We report here the work function and density of states near the Fermi level of 7 films with (010) faces, as calculated at the r2SCAN+rVV10 level in the unnamed plane-wave code. Prior to these calculations, all structures were relaxed with PBE.

```
crystal         crystal structure    film  work function (eV)  DOS within 0.2 eV of the Fermi level (states/eV per atom)
NbSn2(010)                   Fddd   5.0 Å                4.05                                                       0.69
NiPtRu2(010)                 C2/m   8.1 Å                4.86                                                       1.59
Ni3RuN(010)                  C2/m  11.8 Å                4.98                                                       0.90
Pt3Te2Se4(010)               C2/m   7.7 Å                5.00                                                       0.47
Fe3CoNiPd(010)               Amm2   3.7 Å                4.53                                                       0.74
Fe2CoNi(010)                   Cm   7.5 Å                4.23                                                       0.70
Ni2SiGe(010)               Pmc2_1   5.7 Å                4.51                                                       0.62
```

The work function gives no useful indication of the density of states near the Fermi level for the crystals listed here. The highest density of states near the Fermi level in the table is that of NiPtRu2(010) (1.59 states/eV per atom), and the lowest is that of Pt3Te2Se4(010) (0.47 states/eV per atom).